**Results for films that contain nitrogen: electron affinity and minimum direct gap**

For 6 films that contain nitrogen, electron affinity and minimum direct gap were calculated with PBEsol+D3(BJ) using GPAW 26.7.0. The results are given below. Relaxation of the structures had been done separately with r2SCAN.

```json
[
  {"crystal": "AlBN2(11-20)", "crystal structure": "P3m1", "film": "5.7 Å", "electron affinity (eV)": 2.710, "minimum direct gap (eV)": 2.4},
  {"crystal": "NaNO2(010)", "crystal structure": "Imm2", "film": "13.5 Å", "electron affinity (eV)": 4.373, "minimum direct gap (eV)": 2.0},
  {"crystal": "AlN(10-10)", "crystal structure": "P6_3/mmc", "film": "14.3 Å", "electron affinity (eV)": 2.733, "minimum direct gap (eV)": 1.9},
  {"crystal": "AlGaInN3(100)", "crystal structure": "P2_1", "film": "9.8 Å", "electron affinity (eV)": 4.097, "minimum direct gap (eV)": 1.3},
  {"crystal": "Ga2AsN(100)", "crystal structure": "Pmn2_1", "film": "5.4 Å", "electron affinity (eV)": 4.292, "minimum direct gap (eV)": 1.2},
  {"crystal": "Ge2SnN4(010)", "crystal structure": "P2_1/m", "film": "8.0 Å", "electron affinity (eV)": 5.542, "minimum direct gap (eV)": 0.3}
]
```

Of all entries, Ge2SnN4(010) shows the largest electron affinity (5.542 eV) and AlBN2(11-20) the smallest (2.710 eV). A larger minimum direct gap mostly goes with a smaller electron affinity in this table. Compared with AlGaInN3(100), NaNO2(010) has a larger minimum direct gap (2.0 eV against 1.3 eV) but a larger electron affinity (4.373 eV against 4.097 eV), contrary to the tendency. Of the crystals listed, 3 contain aluminium. Their mean electron affinity is 3.180 eV, against 4.736 eV for the others.